## Crystals of space group R3m: density and elastic constant C13

For 9 crystals of space group R3m I computed the density and elastic constant C13 with PBEsol in VASP, and the results are collected in the table below.

```
crystal,density (g/cm³),C13 (GPa)
YAsO3,4.10,51
ScAl2GaN4,5.01,88
GaInSb2,5.62,27
ZnCd3SeS3,4.98,44
Al4GaSb2As3,4.23,33
AlBAs2,4.29,44
Zn2Cd2TeS3,5.03,40
AgBiPI,7.67,45
Al4GaAs2P3,3.27,42
```

Looking at the density, the extremes are AgBiPI at 7.67 g/cm³ and Al4GaAs2P3 at 3.27 g/cm³. Sorting by density tells little about the elastic constant C13 here, as the two do not appear to be related. Splitting the table, the 4 crystals that contain arsenic come to a mean density of 3.97 g/cm³, and the others to 5.66 g/cm³. ScAl2GaN4 and ZnCd3SeS3 have nearly the same density (5.01 g/cm³ and 4.98 g/cm³), yet their elastic constant C13 differs clearly, at 88 GPa and 44 GPa.

Whether all of these crystals can actually be made is not something these calculations can answer, and some have so far existed only on paper.